For each of 9 crystals of space group Cm the table gives Poisson's ratio and Young's modulus from PET-OMAD-S calculations run in UPET.

```
crystal        Poisson's ratio  Young's modulus (GPa)
Au2HgSnSe3S              0.354                  30.05
GaIn4As5                 0.291                  67.00
AlGaIn4Sb2P4             0.292                  74.16
In6AsP5                  0.290                  79.31
Ge7Sn3C2                 0.294                  89.83
YSc2AlGaIn3N8            0.267                 256.67
Sc4GaInN6                0.252                 293.21
W2MoSi5Ge                0.191                 380.83
HfWN2                    0.255                 423.86
```

Sorting by Young's modulus roughly reverses the order by Poisson's ratio, with lower Poisson's ratios mostly among crystals of higher Young's modulus. An exception: Ge7Sn3C2 has a higher Young's modulus than GaIn4As5 (89.83 GPa against 67.00 GPa), yet its Poisson's ratio is higher (0.294 against 0.291). Of all entries, Au2HgSnSe3S reaches the highest Poisson's ratio, 0.354, while W2MoSi5Ge has the lowest Poisson's ratio, 0.191.